Computed outward shift of the neighbours and defect formation energy for a set of potassium vacancies

This table lists 13 potassium vacancies together with their outward shift of the neighbours and defect formation energy, each computed with PET-OMat-S as implemented in UPET.

| crystal | crystal structure | defect | mean outward shift of neighbours (Å) | defect formation energy (eV) |
|---|---|---|---|---|
| K4ZnP2 | R-3m | K vacancy (10-fold site), +1% biaxial strain in the (0001) plane, cell of 27 atoms | -0.11 | 1.186 |
| KZnP | P6_3/mmc | K vacancy, −1% biaxial strain in the (0001) plane, cell of 23 atoms | 0.01 | 1.479 |
| K2BaSi4 | Ima2 | K vacancy (10-fold site), cell of 27 atoms | -0.08 | 0.537 |
| K6Si2O7 | P2_1/c | K vacancy (site 1 of 3), cell of 29 atoms | 0.15 | 2.688 |
| K3Sb | Fm-3m | K vacancy (next to 4 K and 4 Sb), cell of 31 atoms | -0.53 | -0.040 |
| KNaMg2As2 | P4mm | K vacancy, cell of 23 atoms | -0.09 | 1.541 |
| KNi2Se2 | I4/mmm | K vacancy, cell of 24 atoms | -0.02 | 1.334 |
| KPb2 | cubic Laves | K vacancy, cell of 23 atoms | -0.05 | 0.993 |
| KBiF6 | Ia-3 | K vacancy, cell of 31 atoms | 0.05 | 7.177 |
| CsK3IBr3 | Pm-3m | K vacancy, cell of 31 atoms | 0.22 | 2.700 |
| K2NaCl3 | P-3m1 | K vacancy, cell of 23 atoms | 0.09 | 4.427 |
| K4Li2AsP | Amm2 | K vacancy (site 2 of 2), −3% biaxial strain in the (001) plane, cell of 31 atoms | -0.13 | 0.730 |
| KNiPS4 | P4_2/mnm | K vacancy, cell of 27 atoms | 0.03 | 2.713 |

The defect formation energy is highest for the K vacancy in KBiF6, at 7.177 eV, and lowest for the K vacancy in K3Sb, at -0.040 eV. In broad terms, the defect formation energy tends to be higher where the outward shift of the neighbours is larger. The K vacancy in CsK3IBr3 and the K vacancy in KBiF6 run counter to this tendency. The outward shift of the neighbours of the K vacancy in CsK3IBr3 (0.22 Å) exceeds that of the K vacancy in KBiF6 (0.05 Å), whereas the defect formation energy of the K vacancy in CsK3IBr3 (2.700 eV) is lower than that of the K vacancy in KBiF6 (7.177 eV). All defects are treated as neutral, and their energies refer to atoms exchanged with the pure elements.